# Distance to the site's neighbours and change in volume per atom of point defects in crystals that contain niobium

Here we collect 11 point defects in crystals that contain niobium together with their distance to the site's neighbours and change in volume per atom. Every value was calculated with MACE-MPA-0, using MACE.

| crystal | crystal structure | defect | mean distance to neighbours (Å) | change in volume (%) |
|---|---|---|---|---|
| NbVO5 | Cc | 5% N | 1.919 | 0.1 |
| Li2NbAsO6 | R3 | Hf-doped, cell of 40 atoms | 2.086 | 0.8 |
| Nb2AlC | P6_3/mmc | Mo-doped, cell of 32 atoms | 2.152 | -0.9 |
| Li2TaNbO6 | R3 | Zn-doped, cell of 40 atoms | 2.170 | 0.8 |
| NbP | I4_1md | Ti-doped, cell of 36 atoms | 2.498 | -0.1 |
| Nb2AsP | Imm2 | Si-doped, cell of 36 atoms | 2.586 | -0.1 |
| TiNbRu2 | P4/mmm | Mn-doped, cell of 32 atoms | 2.638 | -0.7 |
| TiNbAl6 | P4/mmm | Zn-doped, cell of 32 atoms | 2.813 | 0.2 |
| Ta2NbIr | Heusler | 25% Pd | 2.823 | 0.1 |
| Nb | bcc | Gd-doped, cell of 32 atoms | 2.981 | 1.4 |
| Nb3Bi | Pm-3n | Pb-doped, cell of 32 atoms | 3.014 | 0.2 |

If we sort the crystals by change in volume per atom, their distance to the site's neighbours follows no clear pattern. If we take the 3 crystals that contain oxygen, their distance to the site's neighbours averages 2.058 Å. For the rest of the table the average is 2.688 Å. Of all the crystals in the table, Pb-doped Nb3Bi has the largest distance to the site's neighbours, 3.014 Å, and NbVO5 with 5% N the smallest, 1.919 Å.